### Values of band gaps for crystals of space group Fm-3m

With PBEsol in FLEUR, the band gaps were calculated for 12 crystals of space group Fm-3m, and the table collects the results. The column of mean atomic mass is derived from the formula rather than calculated.

| crystal | band gap (eV) | mean atomic mass (u) |
|---|---|---|
| ZrHf6InN8 | 0.000 | 87 |
| SrRu2PbO6 | 0.000 | 59 |
| NiW3 | 0.000 | 153 |
| Ca2LiReO6 | 1.673 | 37 |
| Na2LiAlH6 | 2.476 | 9 |
| Ba2ZnWO6 | 2.963 | 62 |
| Nb3V | 0.000 | 82 |
| Ba2LiReO6 | 1.984 | 56 |
| Ba2ScNbO6 | 2.754 | 51 |
| FeCo8Se8 | 0.000 | 68 |
| Sr2LiReO6 | 1.795 | 46 |
| Na3InF6 | 4.849 | 30 |

Along the series Ca2LiReO6 1.673 eV, Sr2LiReO6 1.795 eV, Ba2LiReO6 1.984 eV, in which one element moves down its group, the band gap rises at every step. As a tendency, crystals whose band gap is larger have a lower mean atomic mass.

An exception is Ba2ZnWO6: its band gap is larger than that of Ca2LiReO6 (2.963 eV against 1.673 eV), yet its mean atomic mass is higher (62 u against 37 u). For the 3 crystals that contain barium, the band gap averages 2.567 eV. The remaining crystals average 1.199 eV.

Band gaps from PBEsol usually lie below the measured values.